Calculated distance to the site's neighbours, substitution energy and change in volume per atom of point defects in crystals that contain strontium

We report calculated distance to the site's neighbours, substitution energy and change in volume per atom for 9 point defects in crystals that contain strontium. Calculations used MACE-MPA-0 in MACE 0.3.16.

| crystal | crystal structure | defect | mean distance to neighbours (Å) | substitution energy (eV) | change in volume (%) |
|---|---|---|---|---|---|
| SrHfCO | R3m | P-doped, cell of 28 atoms | 2.662 | 4.80 | 5.0 |
| Sr2ZrTiO6 | I4/m | Cl-doped, cell of 40 atoms | 2.424 | 2.91 | 2.7 |
| Sr2H3I | P-3m1 | Te-doped, cell of 24 atoms | 3.769 | 0.57 | 1.7 |
| Sr2TiTaO6 | P4/mmm | Hf-doped, cell of 40 atoms | 2.057 | -0.65 | 1.6 |
| SrCu2As2 | I4/mmm | Zn-doped, cell of 25 atoms | 2.540 | -0.02 | 1.5 |
| SrCd2As2 | P-3m1 | Na-doped, +1.2% biaxial strain in the (0001) plane, cell of 30 atoms | 3.197 | 1.79 | 0.4 |
| SrCo2As2 | I4/mmm | Ni-doped, cell of 25 atoms | 2.360 | -0.05 | 0.2 |
| SrGa2Te2Se2 | Cccm | Cl-doped, cell of 28 atoms | 2.987 | -0.55 | 0.0 |
| SrHfC3N6 | R3 | La-doped, cell of 44 atoms | 2.512 | -0.66 | -1.1 |

P-doped SrHfCO has the largest change in volume per atom in the table (5.0 %), and La-doped SrHfC3N6 has the smallest change in volume per atom (-1.1 %). The data show a general trend of change in volume per atom rising with substitution energy. Na-doped SrCd2As2 deviates from this trend: its substitution energy (1.79 eV) exceeds that of Hf-doped Sr2TiTaO6 (-0.65 eV), yet its change in volume per atom (0.4 %) is smaller than that of Hf-doped Sr2TiTaO6 (1.6 %). The change in volume per atom averages 3.1 % over the 3 entries that contain oxygen and 0.4 % over all other entries. For Hf-doped Sr2TiTaO6 and La-doped SrHfC3N6, substitution energy agrees closely (-0.65 eV against -0.66 eV), but change in volume per atom does not (1.6 % against -1.1 %).